## Band gap and volume per atom across crystals that contain barium

Here we have 9 crystals that contain barium, and the table gives their band gap and volume per atom as we calculate them with r2SCAN+D3(BJ)-ATM in the unnamed code. The mean atomic mass in the table doesn't come from the calculations. We get it straight from the formula.

```
crystal             structure  mean atomic mass (u)  band gap (eV)  volume per atom (Å³)
Ba3Hf2Te7              I4/mmm                138.51          0.000                 36.78
BaSnP2O8                 C2/m                 37.16          4.855                 14.02
BaTiO3       cubic perovskite                 46.64          2.190                 12.66
Ba3Ta2O8                 R-3m                 69.38          5.255                 17.31
BaSrZrHfO6               Pmmm                 59.07          4.010                 14.34
BaC2                     C2/m                 53.78          2.413                 23.16
Ba3Zr2Te7              I4/mmm                123.97          0.000                 37.26
Ba2ScTaO6               Fm-3m                 59.66          3.643                 13.88
Ba4ZrTi3O12             Im-3m                 48.81          2.438                 13.17
```

When the volume per atom goes up, the mean atomic mass mostly goes up with it. BaSnP2O8 breaks this: its volume per atom is 14.02 Å³ against 13.17 Å³ for Ba4ZrTi3O12, so it has the larger volume per atom, yet its mean atomic mass of 37.16 u is lower than the 48.81 u of Ba4ZrTi3O12. The volume per atom runs from 12.66 Å³ for BaTiO3 up to 37.26 Å³ for Ba3Zr2Te7. If we split the table, the 6 crystals that contain oxygen average 14.23 Å³ in volume per atom, while the rest average 32.40 Å³. A calculation like this does not settle whether all these crystals can be made. Some of them exist only on paper.